The table below lists the elastic constant C11, Debye temperature and maximum zone-centre phonon frequency without LO shift of 15 crystals of space group I-42d, all calculated with PBEsol in VASP.

```
crystal  C11 (GPa)  elastic Debye temperature (K)  max. phonon at Γ, no LO shift (cm⁻¹)
BeSnP2       127.0                          436.9                                   593
CuBTe2       122.5                          315.1                                   532
BSi2As       197.5                          621.4                                   743
TlAgSe2       58.6                          150.5                                   178
TlCuTe2       59.4                          165.3                                   182
NaGaS2        79.3                          232.7                                   370
LiAlTe2       41.4                          187.7                                   336
SiSe2         45.6                          218.1                                   443
InCuTe2       68.4                          199.4                                   180
AgBO2        339.6                          558.2                                   943
MgCdO2       135.3                          342.8                                   546
SiO2          82.0                          465.6                                  1110
Hg2TeSe       56.7                          141.4                                   166
AlCuSe2       97.9                          296.9                                   360
Zn2TeSe       79.6                          245.9                                   214
```

As a rule of thumb for this table, a higher Debye temperature goes along with a higher maximum zone-centre phonon frequency without LO shift, though not in every case. BSi2As and SiO2 break the pattern: BSi2As has the higher Debye temperature of the two (621.4 K versus 465.6 K), and still its maximum zone-centre phonon frequency without LO shift (743 cm⁻¹) is lower than that of SiO2 (1110 cm⁻¹). Splitting the table helps here: the 3 crystals that contain boron reach a mean Debye temperature of 498.2 K, and the remaining ones 256.9 K.